The table covers 6 crystals that contain zirconium. Their Young's modulus, formation energy, Fermi velocity and minimum optical phonon frequency were obtained from calculations with PBEsol in VASP.

\begin{tabular}{lrrrr}
\hline
crystal & Young's modulus (GPa) & formation energy (eV/atom) & mean Fermi velocity (×10⁵ m/s) & min. optical phonon at Γ (cm⁻¹) \\
\hline
ZrWN (P3m1) & 320 & -0.778 & 6.282 & 136.53 \\
ZrZn2Al (P4/mmm) & 184 & -0.418 & 6.084 & 128.42 \\
ZrMoC2 (P4/mmm) & 466 & -0.396 & 6.362 & 175.38 \\
ZrNbC2 (P-3m1) & 351 & -0.302 & 5.027 & -26.48 \\
YZrHf2 (Pmm2) & 127 & 0.083 & 2.800 & 69.74 \\
ScZrTaV (Pmm2) & 105 & 0.270 & 3.169 & 100.82 \\
\hline
\end{tabular}

ZrMoC2 marks the upper end of the Young's modulus range with 466 GPa, and ScZrTaV the lower end with 105 GPa. A higher Fermi velocity mostly goes with a higher Young's modulus. ZrWN has a higher Fermi velocity than ZrNbC2, 6.282 ×10⁵ m/s against 5.027 ×10⁵ m/s, but a lower Young's modulus, 320 GPa against 351 GPa. This runs against the trend. ZrWN and ZrMoC2 are close in Fermi velocity, at 6.282 ×10⁵ m/s and 6.362 ×10⁵ m/s, yet their Young's modulus differs markedly, 320 GPa for ZrWN and 466 GPa for ZrMoC2.

Negative entries in the phonon table denote imaginary frequencies. They indicate that the structure is not stable in this form.